# Band gap, ionisation energy and electron affinity computed for films with (100) faces

Calculations with PBE0 in the unnamed plane-wave code yielded the band gap, ionisation energy and electron affinity of 6 films with (100) faces, which are listed below. The crystal structures had previously been relaxed with PBEsol.

| crystal | crystal structure | film | band gap (eV) | ionisation energy (eV) | electron affinity (eV) |
|---|---|---|---|---|---|
| TiO2(100) | Pbcn | 6.8 Å | 4.936 | 9.4 | 4.43 |
| ScTaO4(100) | Cmmm | 13.3 Å | 3.048 | 8.2 | 5.12 |
| KLaTi2O6(100) | I-42m | 10.9 Å | 4.705 | 7.6 | 2.86 |
| CeYAg2Se4(100) | C2/m | 18.5 Å | 3.073 | 5.9 | 2.87 |
| Bi2SeO2(100) | I4/mmm | 7.7 Å | 2.825 | 5.6 | 2.78 |
| NaScZn4N4(100) | P2/m | 5.8 Å | 2.549 | 4.4 | 1.88 |

There is a tendency for the band gap to increase along with the ionisation energy: crystals with a higher ionisation energy mostly have a larger band gap. Not all crystals follow this pattern. The ionisation energy is higher for ScTaO4(100) (8.2 eV) than for KLaTi2O6(100) (7.6 eV), whereas the band gap of ScTaO4(100) (3.048 eV) is smaller than that of KLaTi2O6(100) (4.705 eV). Among the crystals considered, TiO2(100) has the largest band gap (4.936 eV) and NaScZn4N4(100) the smallest (2.549 eV).